### Computed density of states near the Fermi level and work function of films with (110) faces that contain nickel

For 10 films with (110) faces that contain nickel, we calculated the density of states near the Fermi level and work function with PBE, using SIESTA. The results are collected in the table. The crystal structures were relaxed beforehand with PBEsol, a different method from the one used for these calculations.

| crystal | crystal structure | film | DOS within 0.2 eV of the Fermi level (states/eV per atom) | work function (eV) |
|---|---|---|---|---|
| Mn2CoNi(110) | P4/mmm | 4.0 Å | 1.212 | 4.38 |
| MnCoNiPd(110) | Pmm2 | 4.2 Å | 1.061 | 4.55 |
| MnNi2Sn(110) | Heusler | 8.4 Å | 0.623 | 4.16 |
| Al3Ni2Au3(110) | P4mm | 4.6 Å | 0.557 | 4.54 |
| AlGaNiRu(110) | P4mm | 8.4 Å | 0.539 | 4.61 |
| In4Ni(110) | Ccce | 10.9 Å | 0.538 | 3.74 |
| AlNi(110) | CsCl type | 6.1 Å | 0.515 | 4.55 |
| AlGaNiPd(110) | P4mm | 8.3 Å | 0.462 | 4.57 |
| Ni2SiGe(110) | Pmm2 | 4.5 Å | 0.391 | 4.62 |
| NiSi2(110) | fluorite | 9.5 Å | 0.315 | 4.67 |

Crystals with a larger work function tend to have a lower density of states near the Fermi level. Not every pair fits. Take MnCoNiPd(110) (work function 4.55 eV, density of states near the Fermi level 1.061 states/eV per atom) and In4Ni(110) (work function 3.74 eV, density of states near the Fermi level 0.538 states/eV per atom): MnCoNiPd(110) has the larger work function, yet its density of states near the Fermi level is higher.